### Calculated band gap, electron affinity and ionisation energy for a set of films that contain aluminium

The table below lists the band gap, electron affinity and ionisation energy of 6 films that contain aluminium. All values were calculated with PBEsol+D3(BJ) in VASP 6.6.1. Structural relaxation preceded these calculations and was performed with r2SCAN.

\begin{tabular}{lrrrrr}
\hline
crystal & crystal structure & film & band gap (eV) & electron affinity (eV) & ionisation energy (eV) \\
\hline
AlGa4As5(010) & Cm & 8.1 Å & 0.997 & 4.069 & 5.066 \\
CaLaAlO4(100) & I4mm & 9.3 Å & 2.729 & 1.684 & 4.413 \\
Al4GaAs5(010) & Cm & 8.0 Å & 1.098 & 4.217 & 5.316 \\
AlGa2Sb2As(100) & Imm2 & 4.3 Å & 0.813 & 4.114 & 4.928 \\
AlBN2(11-20) & R3m & 8.5 Å & 2.439 & 2.632 & 5.071 \\
Al2GaAs3(11-20) & P3m1 & 6.0 Å & 0.318 & 4.985 & 5.302 \\
\hline
\end{tabular}

A larger band gap is, for the most part, accompanied by a smaller electron affinity. A counterexample is provided by Al4GaAs5(010) and AlGa4As5(010). With a band gap of 1.098 eV, Al4GaAs5(010) exceeds the 0.997 eV of AlGa4As5(010) in this respect, yet its electron affinity is larger: 4.217 eV, as opposed to 4.069 eV for AlGa4As5(010). Of all the entries, CaLaAlO4(100) shows the largest band gap (2.729 eV), while Al2GaAs3(11-20) shows the smallest band gap (0.318 eV).